Table of crystals that contain sodium with minimum optical phonon frequency, maximum zone-centre phonon frequency without LO shift and mean nearest-neighbour distance

The table below lists the minimum optical phonon frequency, maximum zone-centre phonon frequency without LO shift and mean nearest-neighbour distance of 18 crystals that contain sodium, all calculated with PET-OMat-S in UPET.

| crystal | structure | min. optical phonon at Γ (cm⁻¹) | max. phonon at Γ, no LO shift (cm⁻¹) | mean nearest-neighbour distance (Å) |
|---|---|---|---|---|
| K3Na3Bi2 | P-6m2 | 25 | 145.3 | 3.44 |
| K3Na3Li6As4 | Cm | 38 | 526.3 | 2.73 |
| KNaNbSe2 | P3m1 | 72 | 249.6 | 2.84 |
| K3NaCuCl6 | R-3m | 55 | 204.1 | 2.69 |
| NaLiAg2Se2 | P4mm | 48 | 197.5 | 2.80 |
| Na2YBiSb | P4/nmm | -45 | 297.6 | 3.00 |
| Na3SbTe4 | Pm-3m | -42 | 169.2 | 3.16 |
| NaCu3Ru2S6 | C2/m | -31 | 425.3 | 2.23 |
| NaAuBr2 | R-3m | -39 | 132.6 | 2.95 |
| Na3As | Fm-3m | 79 | 171.8 | 3.11 |
| Na2TaNbN4 | C2/m | -193 | 665.4 | 2.22 |
| Na2FeO4 | Cmcm | 45 | 858.8 | 1.86 |
| Na4Mg2CS2 | P4/mmm | 80 | 369.6 | 2.61 |
| Na6GeS | P-6m2 | 54 | 195.4 | 2.95 |
| NaRhO2 | Fd-3m | 167 | 518.1 | 2.16 |
| Na2PtI6 | Fm-3m | -68 | 178.5 | 2.98 |
| Na2PtGeO4 | P-3m1 | -98 | 490.1 | 2.14 |
| Na2Bi2SeS3 | Imm2 | -113 | 217.2 | 2.84 |

There is a general tendency for the maximum zone-centre phonon frequency without LO shift to be lower when the mean nearest-neighbour distance is larger, but it is a tendency, not a strict rule. For Na2YBiSb and NaLiAg2Se2, the mean nearest-neighbour distance is 3.00 Å and 2.80 Å, and the maximum zone-centre phonon frequency without LO shift is 297.6 cm⁻¹ and 197.5 cm⁻¹. Here the crystal with the larger mean nearest-neighbour distance has the higher maximum zone-centre phonon frequency without LO shift, against the tendency.

We see the same kind of exception with K3Na3Li6As4 and NaCu3Ru2S6. Although the mean nearest-neighbour distance of K3Na3Li6As4 is larger (2.73 Å against 2.23 Å), its maximum zone-centre phonon frequency without LO shift is higher: 526.3 cm⁻¹ for K3Na3Li6As4 versus 425.3 cm⁻¹ for NaCu3Ru2S6. In this set, Na2FeO4 has the highest maximum zone-centre phonon frequency without LO shift, 858.8 cm⁻¹, and NaAuBr2 the lowest, 132.6 cm⁻¹.

In the phonon table, a negative frequency is how an imaginary frequency is reported. An imaginary mode tells you that the structure is not stable in this form.